## A table of volume per atom, Poisson's ratio and formation energy for crystals that contain scandium

The table we put together listed the volume per atom, Poisson's ratio and formation energy of 13 crystals that contain scandium, all calculated with MACE-MPA-0 in MACE 0.3.16.

| crystal | structure | volume per atom (Å³) | Poisson's ratio | formation energy (eV/atom) |
|---|---|---|---|---|
| ScAlInN3 | P3m1 | 10.987 | 0.2734 | -0.91 |
| Lu2ScAlO6 | C2/m | 11.287 | 0.3951 | -3.55 |
| LuYScAlO6 | R3 | 12.105 | 0.2923 | -3.51 |
| ScGaCu2O4 | P312 | 12.331 | 0.3398 | -1.96 |
| YSc2In2N5 | C2/c | 12.798 | 0.2426 | -1.01 |
| ScInC3N6 | R3c | 14.224 | 0.3339 | -0.43 |
| ScVSi2 | Pmma | 14.933 | 0.4350 | -0.44 |
| Sc3AlN | Pm-3m | 17.131 | 0.1964 | -1.10 |
| Sc3SnB | Pm-3m | 19.960 | 0.1641 | -0.59 |
| ScAg | CsCl type | 20.444 | 0.2962 | -0.29 |
| ScHf5FeSb2 | Amm2 | 20.717 | 0.3140 | -0.42 |
| Mg2Sc6O | Fm-3m | 21.111 | 0.3072 | -0.67 |
| ScGaInAs3 | I4mm | 22.616 | 0.2656 | -0.43 |

For Poisson's ratio, the range ran from 0.1641 for Sc3SnB up to 0.4350 for ScVSi2. Between volume per atom and Poisson's ratio we found no clear relation in this table.